For 11 crystals that contain tin, the density of states near the Fermi level and net spin moment per atom were calculated with PBE in GPAW 26.7.0 and collected in the table below. Before these calculations, all structures were relaxed with PBEsol. The column of mean atomic mass was derived from the chemical formula alone and was not calculated.

| crystal | structure | DOS within 0.2 eV of the Fermi level (states/eV per atom) | net moment per atom (μB) | mean atomic mass (u) |
|---|---|---|---|---|
| GaFe6Sn | P4/mmm | 0.5 | 1.671 | 65 |
| Mn3Fe3Sn2 | P4mm | 0.6 | 1.618 | 71 |
| Mn3Co3Sn2 | P4mm | 1.1 | 1.326 | 72 |
| MnCu2SnS4 | I-42m | 0.1 | 0.603 | 54 |
| Mn6GeSnC2 | P4/mmm | 0.7 | 0.585 | 54 |
| Co3Au3Sn2 | Pmm2 | 1.1 | 0.521 | 126 |
| TiSiSnC | Pmm2 | 0.7 | 0.283 | 52 |
| NbFeSn2O6 | P4/mmm | 0.3 | 0.263 | 48 |
| VSnS4 | Cmmm | 0.4 | 0.176 | 50 |
| TiSi2SnC2 | P3m1 | 0.4 | 0.050 | 41 |
| CuSnO2 | I4mm | 0.5 | 0.000 | 54 |

The net spin moment per atom was largest for GaFe6Sn and smallest for CuSnO2, with values of 1.671 μB and 0.000 μB. A larger net spin moment per atom tended to go with a higher mean atomic mass in this table. An example that did not follow was GaFe6Sn against Co3Au3Sn2. The net spin moment per atom was 1.671 μB for GaFe6Sn and 0.521 μB for Co3Au3Sn2, yet the mean atomic mass of GaFe6Sn (65 u) was lower than that of Co3Au3Sn2 (126 u). NbFeSn2O6 compared with CuSnO2 is an exception too. Although the net spin moment per atom of NbFeSn2O6 is larger (0.263 μB against 0.000 μB), its mean atomic mass is lower: 48 u against 54 u. Some of the crystals listed here exist only on paper. The calculations did not establish whether each of them can be made.